# Calculated work function, density of states near the Fermi level and mean nearest-neighbour distance of films with (010) faces

Calculations with the unnamed code at the r2SCAN level have now been completed for 20 films with (010) faces, and the table gives their work function, density of states near the Fermi level and mean nearest-neighbour distance.

| crystal | crystal structure | film | work function (eV) | DOS within 0.2 eV of the Fermi level (states/eV per atom) | mean nearest-neighbour distance (Å) |
|---|---|---|---|---|---|
| WP2(010) | C2/m | 4.7 Å | 4.98 | 0.55 | 2.39 |
| TiW7(010) | Cmmm | 6.7 Å | 4.87 | 0.97 | 2.69 |
| TaW(010) | P2/m | 15.9 Å | 4.81 | 0.81 | 2.73 |
| NiPtSi2(010) | Pmc2_1 | 5.7 Å | 4.77 | 0.57 | 2.30 |
| TiNbMo2(010) | Imm2 | 6.7 Å | 4.56 | 1.24 | 2.64 |
| Co2NiPtSi4(010) | – | 12 Å, Ni at the surface | 4.52 | 0.28 | 2.26 |
| W2C(010) | Pbcn | 12.1 Å | 4.35 | 0.50 | 2.08 |
| TiAl2(010) | Cmmm | 6.1 Å | 4.34 | 0.39 | 2.73 |
| ScWO4(010) | Cmmm | 13.9 Å | 4.32 | 0.42 | 1.97 |
| Ta3CN2(010) | Cm | 4.4 Å | 4.28 | 0.80 | 2.09 |
| Lu2AlGaB8(010) | Amm2 | 9.2 Å | 4.22 | 0.33 | 1.96 |
| AuPdSn8(010) | C222 | 11.5 Å | 4.13 | 0.41 | 2.78 |
| TiNbO4(010) | Cmmm | 10.0 Å | 4.10 | 0.59 | 1.93 |
| Al2InCu2(010) | – | 9 Å, In at the surface | 4.05 | 0.33 | 2.55 |
| TiSi(010) | Pnma | 10.9 Å | 3.94 | 0.51 | 2.45 |
| Ti3CoPd2Ge3(010) | Amm2 | 5.7 Å | 3.88 | 0.79 | 2.52 |
| TiCoMo(010) | Ima2 | 11.7 Å | 3.61 | 1.11 | 2.45 |
| ThReB4(010) | Cmmm | 4.8 Å | 3.26 | 0.77 | 2.04 |
| Ba5LaAl4Si4(010) | – | 10 Å, La at the surface | 3.03 | 0.71 | 2.86 |
| ZrTiSi2(010) | Pmn2_1 | 13.5 Å | 2.52 | 0.48 | 2.51 |

At 2.86 Å, the mean nearest-neighbour distance of Ba5LaAl4Si4(010) is the largest in the set, while TiNbO4(010) comes lowest with 1.93 Å. As far as this table goes, knowing the density of states near the Fermi level says little about the mean nearest-neighbour distance. Close in density of states near the Fermi level, at 0.80 states/eV per atom and 0.79 states/eV per atom, Ta3CN2(010) and Ti3CoPd2Ge3(010) still lie well apart in mean nearest-neighbour distance, with 2.09 Å and 2.52 Å.